## Results of a calculation of maximum gap near the Fermi level and maximum atomic spin moment for point defects in crystals that contain lead

We calculated the maximum gap near the Fermi level and maximum atomic spin moment of 12 point defects in crystals that contain lead with PBEsol as implemented in VASP, and the table that follows reports the values obtained.

\begin{tabular}{lrrrr}
\hline
crystal & crystal structure & defect & max. gap near the Fermi level (eV) & max. spin moment of an atom (μB) \\
\hline
ZrTiPb2O6 & Pmm2 & 16.7\% F & 2.374 & 0.76 \\
CaPbF4 & R-3m & In-doped, −1\% biaxial strain in the (0001) plane, cell of 24 atoms & 2.557 & 0.47 \\
Ba2TiPbO6 & Fm-3m & 4.17\% N & 0.829 & 0.47 \\
BaTi2PbO6 & I4mm & N-doped, cell of 40 atoms & 1.100 & 0.45 \\
RbPb2I5 & I4/mcm & 10\% Se & 1.703 & 0.43 \\
PbCl2 & – & 7.14\% Te, sheet & 2.308 & 0.33 \\
PbF2 & fluorite & S-doped, cell of 24 atoms & 3.077 & 0.33 \\
V2Pb3O8 & C2 & Al-doped, cell of 26 atoms & 2.406 & 0.32 \\
PbClF & Pmmn & Se-doped, −2\% biaxial strain in the (100) plane, cell of 24 atoms & 2.170 & 0.32 \\
Sr2PbO4 & Pbam & Sr vacancy, cell of 27 atoms & 1.455 & 0.25 \\
PbI2 & – & Tl-doped, sheet, cell of 36 atoms & 1.873 & 0.21 \\
BaPbS2 & R-3m & Sb-doped, cell of 28 atoms & 1.224 & 0.19 \\
\hline
\end{tabular}

No evident connection between the maximum gap near the Fermi level and the maximum atomic spin moment can be read from the table. If only the 3 crystals that contain barium are considered, the average maximum gap near the Fermi level is 1.051 eV, whereas the other crystals give an average of 2.214 eV.